### Computed defect formation energy, outward shift of the neighbours, gap between filled and empty levels and maximum shift of a host atom of point defects in crystals that contain germanium

The table lists 11 point defects in crystals that contain germanium. For each, it gives the defect formation energy, outward shift of the neighbours, gap between filled and empty levels and maximum shift of a host atom. The values were calculated with PBEsol in VASP.

| crystal | crystal structure | defect | defect formation energy (eV) | mean outward shift of neighbours (Å) | gap between filled and empty levels (eV) | max. shift of a host atom (Å) |
|---|---|---|---|---|---|---|
| GeSnO4 | Pnc2 | Sn-on-Ge antisite, cell of 24 atoms | 0.121 | 0.11 | 1.6 | 0.14 |
| ZnGeP2 | I-42d | Zn-on-Ge antisite, cell of 32 atoms | 1.053 | 0.00 | 0.0 | 0.06 |
| Ru4Si3Ge | R3 | Ru vacancy (next to 2 Ge, 6 Ru and 5 Si), cell of 31 atoms | 1.347 | -0.07 | 0.0 | 0.22 |
| CdCu2GeSe4 | I-42m | Se vacancy, cell of 31 atoms | 1.873 | 0.44 | 0.1 | 0.98 |
| Cd2SiGeAs4 | I-4 | Ge vacancy, cell of 31 atoms | 2.789 | -0.60 | 0.0 | 0.65 |
| GeSiC2 | P3m1 | C-on-Si antisite (site 2 of 2), cell of 32 atoms | 4.284 | -0.19 | 1.1 | 0.22 |
| HfTiGe2O8 | Immm | O vacancy (next to 2 Ge and 1 Hf), cell of 35 atoms | 4.498 | -0.02 | 1.1 | 0.69 |
| Ti2Pt2SiGe | R3m | Ti-on-Pt antisite (next to 1 Ge, 3 Si and 4 Ti), cell of 24 atoms | 4.824 | 0.01 | 0.0 | 0.03 |
| Mg4SiGeO8 | P3m1 | O vacancy (site 2 of 4), cell of 27 atoms | 6.023 | -0.12 | 2.1 | 0.17 |
| SiGe3O8 | P2 | Ge vacancy (site 2 of 3), cell of 23 atoms | 10.904 | 0.07 | 0.0 | 0.18 |
| LiTaGeO5 | C2/c | Ta vacancy, cell of 31 atoms | 19.260 | 0.12 | 0.1 | 0.54 |

The Se vacancy in CdCu2GeSe4 had the largest outward shift of the neighbours in the table, 0.44 Å. The Ge vacancy in Cd2SiGeAs4 had the smallest, -0.60 Å. We looked for a link between outward shift of the neighbours and defect formation energy. The table showed none that was clear. Among the crystals that contain silicon, 6 in all, the outward shift of the neighbours averaged -0.15 Å. The remaining crystals averaged 0.13 Å.